### Calculated formation energy, volume per atom and density of states near the Fermi level of crystals of space group Pnma

Using VASP 6.6.1 with PBE, we obtained the formation energy, volume per atom and density of states near the Fermi level of 6 crystals of space group Pnma, listed below. We list the mean atomic mass for reference. It follows from the formula.

```
crystal  formation energy (eV/atom)  volume per atom (Å³)  mean atomic mass (u)  DOS within 0.2 eV of the Fermi level (states/eV per atom)
FeB                         -0.3721                  7.96                    33                                                       0.79
MnP                         -0.6494                 11.95                    43                                                       0.52
CrP                         -0.5563                 12.11                    41                                                       0.87
RhGe                        -0.5428                 15.50                    88                                                       0.49
MoAs                        -0.2277                 16.46                    85                                                       0.62
LaSi                        -0.7443                 25.65                    83                                                       0.91
```

The mean atomic mass and the volume per atom broadly rise together: where the mean atomic mass is higher, the volume per atom is mostly larger. For RhGe and LaSi the pattern is reversed: RhGe leads in mean atomic mass (88 u against 83 u), yet its volume per atom is smaller (15.50 Å³ against 25.65 Å³). At the two ends of the volume per atom range sit LaSi, with 25.65 Å³, and FeB, with 7.96 Å³.